## Elastic constant C11, bulk modulus and elastic constant C13 for a set of crystals that contain titanium

Using MACE-MPA-0 in MACE 0.3.16, I worked out the elastic constant C11, bulk modulus and elastic constant C13 for 16 crystals that contain titanium, and these calculated values make up the table below. The mean atomic mass in the table is not a calculated result, as it follows directly from the chemical formula.

```
crystal             C11 (GPa)  bulk modulus (GPa)  mean atomic mass (u)  C13 (GPa)
HfTiZnPd (P4/mmm)       129.7               111.4                  99.5       97.7
TiTaCo2 (P4/mmm)        242.1               190.5                  86.7      189.0
TiTa3Nb4C4 (P3m1)       423.7               241.0                  84.2      146.4
TiPbN2 (R-3m)           279.6               132.5                  70.8       77.2
TiSnPb2O6 (I4mm)        204.4                76.4                  67.7       47.5
TiGaNiCu (P4mm)         134.3               123.1                  60.0      105.4
Ti4In2CN (P-3m1)        260.0               143.9                  55.9       76.1
EuTi2PbO6 (P4/mmm)      305.9               178.8                  55.1      114.2
LaTi2AuO6 (P4/mmm)      320.2               196.1                  52.8      152.3
Ba3ZrTi2O9 (P-3m1)      285.9               157.2                  49.5       91.2
TiTaO4 (P-42_1m)        245.3               193.8                  48.8      145.4
TiCd2SnO6 (R3)          246.5               135.1                  48.7       85.6
Ti5Al6Rh (P4/mmm)       230.7               130.2                  42.0      109.7
Ti2Nb2VN5 (R3m)         439.4               271.1                  40.3      218.6
ZrTi4N5 (I4/m)          466.6               245.4                  35.3      120.3
Sc2TiAlO6 (R32)         265.1               148.0                  26.1       89.9
```

The data suggest that the bulk modulus tends to increase with the elastic constant C11, even if not every crystal follows this. TiPbN2 and TiTaCo2 are a case where the tendency fails, since TiPbN2 has the higher elastic constant C11 (279.6 GPa compared with 242.1 GPa) but a bulk modulus that is lower (132.5 GPa compared with 190.5 GPa).